The table lists the calculated volume per atom and density of 8 crystals of four elements, obtained at the WC level with SIESTA. The column of mean atomic masses derived from the formulas, not from the calculations.

| crystal | mean atomic mass (u) | volume per atom (Å³) | density (g/cm³) |
|---|---|---|---|
| Ba2NbFeO6 (P4/mmm) | 52 | 13.22 | 6.5 |
| Cd2Sn2TeS3 (Pmmm) | 86 | 23.78 | 6.0 |
| LaScAl2O6 (Imm2) | 33 | 10.28 | 5.4 |
| ZrGe2SnO6 (P4/mmm) | 45 | 13.48 | 5.6 |
| Al4Sb2AsP (P-42m) | 57 | 25.61 | 3.7 |
| ZrHfTi2O8 (Pm) | 41 | 17.92 | 3.8 |
| BaSrPb2O6 (Imm2) | 74 | 15.71 | 7.8 |
| YIn3As2Br6 (Fmmm) | 89 | 30.18 | 4.9 |

The volume per atom and the mean atomic mass tended to go up together in this table. The tendency did not hold for ZrHfTi2O8 and Ba2NbFeO6. Although ZrHfTi2O8 had the larger volume per atom, 17.92 Å³ against 13.22 Å³, its mean atomic mass was lower (41 u against 52 u).

Averaged over the 5 crystals that contain oxygen, the volume per atom came to 14.12 Å³. For the others it was 26.52 Å³. Among these crystals, YIn3As2Br6 had the largest volume per atom, at 30.18 Å³, and LaScAl2O6 the smallest, at 10.28 Å³.